**Table of surface energy and mean nearest-neighbour distance for films with (100) faces that contain oxygen**

I calculated surface energy and mean nearest-neighbour distance for 17 films with (100) faces that contain oxygen with PET-OMat-S+D3(BJ), using UPET. The results are collected in the table below.

| crystal | crystal structure | film | surface energy (J/m²) | mean nearest-neighbour distance (Å) |
|---|---|---|---|---|
| NaNO2(100) | Imm2 | 3.5 Å | 0.29 | 1.529 |
| GaPO4(100) | I-4 | 7.5 Å | 0.98 | 1.595 |
| AlGaO3(100) | C2/m | 17.7 Å | 0.72 | 1.813 |
| BiVO4(100) | I4_1/amd | 7.3 Å | 0.51 | 1.819 |
| TiO2(100) | Pbcn | 9.2 Å | 1.57 | 1.845 |
| ZrGeO4(100) | C2/m | 11.2 Å | 0.73 | 1.870 |
| Ga2O3(100) | C2/m | 12.1 Å | 0.73 | 1.880 |
| GeSnO4(100) | Cmmm | 6.5 Å | 1.13 | 1.907 |
| Na3VO4(100) | I-42m | 7.5 Å | 1.03 | 1.914 |
| HfTiO4(100) | Pmma | 3.9 Å | 0.92 | 1.914 |
| MgSb2O6(100) | P4_2/mnm | 4.7 Å | 1.50 | 1.954 |
| LaAlO3(100) | I4/mcm | 10.8 Å | 1.65 | 1.976 |
| HfSnO4(100) | P2_1/m | 11.3 Å | 1.55 | 1.998 |
| Sr2TiSnO6(100) | I4/m | 5.6 Å | 1.13 | 2.020 |
| ZrO2(100) | P4_2/nmc | 8.9 Å | 1.77 | 2.064 |
| Mg5ZnO6(100) | C2/m | 13.6 Å | 2.62 | 2.067 |
| LaZnSbO(100) | P4/nmm | 8.4 Å | 0.94 | 2.464 |

On the whole, a higher surface energy goes with a larger mean nearest-neighbour distance in this table. An exception is TiO2(100): its surface energy (1.57 J/m²) is higher than that of LaZnSbO(100) (0.94 J/m²), yet its mean nearest-neighbour distance (1.845 Å) is smaller than that of LaZnSbO(100) (2.464 Å). Of all the crystals, Mg5ZnO6(100) has the highest surface energy, at 2.62 J/m², and NaNO2(100) has the lowest, at 0.29 J/m².